Tabulated density of states near the Fermi level, formation energy and mean nearest-neighbour distance for crystals that contain indium

Collected below are the density of states near the Fermi level, formation energy and mean nearest-neighbour distance of 11 crystals that contain indium, obtained from PBE calculations carried out with the unnamed code.

```
crystal      structure  DOS within 0.2 eV of the Fermi level (states/eV per atom)  formation energy (eV/atom)  mean nearest-neighbour distance (Å)
InCu              R-3m                                                       0.41                        0.18                                 2.80
GaIn2Sb3         P-3m1                                                       0.62                        0.04                                 2.98
InSn         CsCl type                                                       0.55                        0.05                                 3.31
Ga2In2Sb3N         R3m                                                       0.27                        0.22                                 2.52
Al2In2Sb3As       Imm2                                                       0.49                        0.03                                 2.77
InCuO2             R3m                                                       0.40                       -0.86                                 2.08
InCu6Sn           Pmm2                                                       0.36                        0.26                                 2.59
ScGaInSb3         I4mm                                                       0.47                       -0.25                                 2.89
La6MgIn             Cm                                                       1.38                       -0.14                                 3.41
ZnIn2PbO6        P-6m2                                                       0.23                       -1.13                                 2.10
GaIn6Sb          P-6m2                                                       0.54                        0.04                                 3.31
```

No crystal in the table exceeds La6MgIn in density of states near the Fermi level (1.38 states/eV per atom), and none falls below ZnIn2PbO6 (0.23 states/eV per atom). Crystals with a larger mean nearest-neighbour distance tend to have a higher density of states near the Fermi level as well. The tendency is not without exceptions. Thus Ga2In2Sb3N has a larger mean nearest-neighbour distance than InCuO2 (2.52 Å against 2.08 Å), yet its density of states near the Fermi level is lower: 0.27 states/eV per atom compared with 0.40 states/eV per atom.